## Computed layer spacing, work function, energy above the bulk and mean nearest-neighbour distance of sheets that contain indium

Below are the layer spacing, work function, energy above the bulk and mean nearest-neighbour distance of 6 sheets that contain indium. All values were calculated at the PBE+D3(BJ) level with VASP.

```json
[
  {"crystal": "AlInTe3", "layer spacing (Å)": 10.09, "work function (eV)": 4.994, "energy above the bulk (J/m²)": 0.4, "mean nearest-neighbour distance (Å)": 2.7516},
  {"crystal": "InAsS4", "layer spacing (Å)": 5.54, "work function (eV)": 6.106, "energy above the bulk (J/m²)": 0.4, "mean nearest-neighbour distance (Å)": 2.4496},
  {"crystal": "InSbSe3", "layer spacing (Å)": 9.28, "work function (eV)": 5.363, "energy above the bulk (J/m²)": 0.4, "mean nearest-neighbour distance (Å)": 2.7707},
  {"crystal": "In3Te4", "layer spacing (Å)": 13.37, "work function (eV)": 4.951, "energy above the bulk (J/m²)": 0.5, "mean nearest-neighbour distance (Å)": 2.9430},
  {"crystal": "InSb", "layer spacing (Å)": 4.93, "work function (eV)": 4.623, "energy above the bulk (J/m²)": 0.9, "mean nearest-neighbour distance (Å)": 2.9731},
  {"crystal": "InP", "layer spacing (Å)": 4.33, "work function (eV)": 5.621, "energy above the bulk (J/m²)": 0.9, "mean nearest-neighbour distance (Å)": 2.6822}
]
```

There is a general tendency for the mean nearest-neighbour distance to be smaller in crystals whose work function is larger, with some departures. An exception is InSbSe3: its work function (5.363 eV) is larger than that of AlInTe3 (4.994 eV), yet its mean nearest-neighbour distance (2.7707 Å) is larger than that of AlInTe3 (2.7516 Å). InSb shows the smallest work function (4.623 eV), and InAsS4 the largest (6.106 eV).